Calculated refractive index and lattice parameter a for crystals with the fluorite structure

For 9 crystals with the fluorite structure, refractive index and lattice parameter a were calculated with PBE using the unnamed code. The results are given below.

| crystal | long-wavelength refractive index | a (Å) |
|---|---|---|
| SrCl2 | 1.7 | 7.04 |
| BaF2 | 1.5 | 6.25 |
| PbF2 | 1.8 | 6.00 |
| SrF2 | 1.5 | 5.86 |
| CaF2 | 1.5 | 5.51 |
| CdF2 | 1.7 | 5.48 |
| HfO2 | 2.3 | 5.10 |
| ZnF2 | 1.7 | 5.08 |
| MgF2 | 1.5 | 5.00 |

Lattice parameter a ranges from 5.00 Å for MgF2 to 7.04 Å for SrCl2. Sorting the entries by lattice parameter a does not produce any recognizable order in refractive index. In the series MgF2 5.00 Å, CaF2 5.51 Å, SrF2 5.86 Å, BaF2 6.25 Å, one element is replaced by the next one down its group at each step, and the lattice parameter a rises at every step.